### Crystals of four elements and their minimum direct gap and effective hole mass

The table lists the minimum direct gap and effective hole mass of 12 crystals of four elements, as calculated with PBE in GPAW. The geometries were taken from an earlier relaxation with PBE+D3(BJ).

```
crystal     structure  minimum direct gap (eV)  hole mass (mₑ)
ZrHfSnS6         P3m1                      1.4           0.699
GaIn3Se3S        P3m1                      0.4           0.156
GaInSeS           R3m                      0.8           0.248
W3MoSe4S4          Pm                      1.2           0.779
W2MoSe3S3          Cm                      1.2           0.767
GaAgH4O4         P2/m                      1.0           2.583
Ga3InSe2S2         Pm                      1.0           0.271
Ga2InSe2S          Cm                      0.8           0.231
WMoTeSe3         P2/m                      1.0           1.089
WMoSe2S2        P-6m2                      1.2           0.757
Ga3InSe3S        P3m1                      0.6           0.202
BiSbTeSe2         R3m                      0.3           0.124
```

Among the crystals listed, GaAgH4O4 has the largest effective hole mass, at 2.583 mₑ, and BiSbTeSe2 the smallest, at 0.124 mₑ. Crystals with a larger minimum direct gap tend to have a larger effective hole mass as well.

The tendency is not followed by ZrHfSnS6 and GaAgH4O4. Although the minimum direct gap of ZrHfSnS6 is larger (1.4 eV against 1.0 eV), its effective hole mass is smaller than that of GaAgH4O4 (0.699 mₑ against 2.583 mₑ). A further exception is formed by WMoSe2S2 and WMoTeSe3: WMoSe2S2 has the larger minimum direct gap of the two (1.2 eV against 1.0 eV), yet its effective hole mass is smaller than that of WMoTeSe3 (0.757 mₑ against 1.089 mₑ). For the 9 crystals that contain sulfur, the mean effective hole mass amounts to 0.457 mₑ. For all others it is 1.265 mₑ.